Computed minimum direct gaps for a set of crystals that contain sodium

The table below lists the minimum direct gaps of 14 crystals that contain sodium, as calculated with r2SCAN+D3(BJ) in VASP. These calculations start from structures relaxed with a different method, r2SCAN. The mean atomic mass listed for each crystal is fixed by its formula rather than computed.

| crystal | mean atomic mass (u) | minimum direct gap (eV) |
|---|---|---|
| NaH (rock salt) | 12.00 | 5.3 |
| NaHO (P2_1/m) | 13.33 | 3.7 |
| Na4GeO3 (Cc) | 26.57 | 2.4 |
| Na4SnO3 (Cc) | 32.33 | 2.3 |
| NaAsNF (R3m) | 32.73 | 2.4 |
| K5NaS3 (P-62m) | 34.96 | 1.9 |
| Na3BrCl2 (I4/mmm) | 36.63 | 5.5 |
| NaAsNCl (R3m) | 36.84 | 2.0 |
| Na3BiO4 (P2/c) | 42.74 | 1.6 |
| Na4PbO3 (Cc) | 43.39 | 2.6 |
| NaAsBrN (R3m) | 47.96 | 1.7 |
| K5NaSe3 (P-62m) | 50.60 | 1.6 |
| NaAsIN (R3m) | 59.70 | 1.2 |
| K5NaTe3 (P-62m) | 66.81 | 1.6 |

The minimum direct gaps range from 1.2 eV for NaAsIN to 5.5 eV for Na3BrCl2. When the crystals are compared in pairs, the one with the higher mean atomic mass usually has the smaller minimum direct gap. Compare Na3BrCl2 and Na4GeO3: the mean atomic mass is higher for Na3BrCl2 (36.63 u against 26.57 u), whereas the minimum direct gap of Na3BrCl2 is larger (5.5 eV against 2.4 eV). This does not follow the tendency. The mean atomic mass hardly distinguishes Na3BrCl2 from NaAsNCl, at 36.63 u and 36.84 u, whereas their minimum direct gaps differ markedly, 5.5 eV against 2.0 eV.